The table lists the density of states near the Fermi level, surface energy and work function of 13 films with (001) faces, all calculated with PBE in ABINIT.

```
crystal       crystal structure    film  DOS within 0.2 eV of the Fermi level (states/eV per atom)  surface energy (J/m²)  work function (eV)
ScP(001)              rock salt  13.3 Å                                                        0.1                   0.75               4.402
ZrC(001)              rock salt   7.1 Å                                                        0.2                   1.62               3.810
ZrN(001)              rock salt   6.9 Å                                                        0.3                   1.34               2.318
VO2(001)               P4_2/mnm   4.3 Å                                                        0.4                   1.43               4.919
MoSi2(001)               I4/mmm  11.8 Å                                                        0.4                   2.31               4.468
PtSi(001)                  Pnma  15.0 Å                                                        0.4                   1.45               4.771
TiSi2(001)                 Cmcm   5.4 Å                                                        0.5                   1.69               4.433
TaW2Si6(001)               Fmmm   6.9 Å                                                        0.6                   2.19               4.476
Te(001)                   Pm-3m  12.8 Å                                                        0.6                   0.14               4.715
Ta(001)                     bcc   8.3 Å                                                        0.8                   2.50               3.759
Zr2Ag(001)               I4/mmm  12.1 Å                                                        1.4                   2.31               3.736
AlCo2Bi(001)               P2_1  10.0 Å                                                        1.7                   0.76               4.055
Zr(001)                     fcc   9.1 Å                                                        2.0                   1.41               3.917
```

Across the table, the density of states near the Fermi level and the surface energy appear unrelated. Zr(001) has the highest density of states near the Fermi level in the table, 2.0 states/eV per atom, and ScP(001) the lowest, 0.1 states/eV per atom.